The following table gives calculated formation energy and effective electron mass for 10 crystals that contain barium. The calculations used WC and were carried out with SIESTA 5.4.2.

```
crystal     structure  formation energy (eV/atom)  electron mass (mₑ)
BaTi2SnO6        Amm2                       −2.89               0.896
BaZr2SnO6        Amm2                       −3.05               0.655
BaZr2PbO6        Amm2                       −3.07               0.609
Ba3ZrTi2O9       Cmmm                       −3.50               0.584
BaSr2Ti3O9       Cmmm                       −3.48               0.538
Ba2CaB2O6        R-3m                       −3.03               0.487
Ba2MgB2O6        R-3m                       −2.96               0.485
Ba4HfSnO8        C2/m                       −3.04               0.458
BaSr2Hf3O9       Cmmm                       −3.65               0.456
Ba2TiPbO6      P4/mmm                       −2.56               0.273
```

Within the present data, the formation energy gives little indication of the effective electron mass. The formation energy ranges from −3.65 eV/atom for BaSr2Hf3O9 to −2.56 eV/atom for Ba2TiPbO6.